# Computed density of states near the Fermi level and work function for a set of films with (0001) faces

The table lists the density of states near the Fermi level and work function of 8 films with (0001) faces, calculated with revPBE in GPAW 26.7.0. All structures used here had previously been relaxed with PBE.

| crystal | crystal structure | film | DOS within 0.2 eV of the Fermi level (states/eV per atom) | work function (eV) |
|---|---|---|---|---|
| GaAlP2(0001) | – | 13 Å, Al at the surface | 0.6 | 4.284 |
| Co(0001) | – | 14 Å, Co at the surface | 0.9 | 4.814 |
| Co5Pd2(0001) | – | 14 Å, Pd at the surface | 1.0 | 4.795 |
| GaBP2(0001) | – | 13 Å, B at the surface | 0.4 | 3.827 |
| Al3Cu2(0001) | P-3m1 | 20.2 Å | 0.3 | 4.260 |
| Ti2O3(0001) | R-3c | 9.3 Å | 1.1 | 2.941 |
| In(0001) | P6_3/mmc | 19.4 Å | 0.5 | 3.697 |
| GaInP2(0001) | – | 13 Å, In at the surface | 0.6 | 4.676 |

In terms of density of states near the Fermi level, Ti2O3(0001) comes top with 1.1 states/eV per atom and Al3Cu2(0001) bottom with 0.3 states/eV per atom. No clear trend links the density of states near the Fermi level to the work function among these crystals.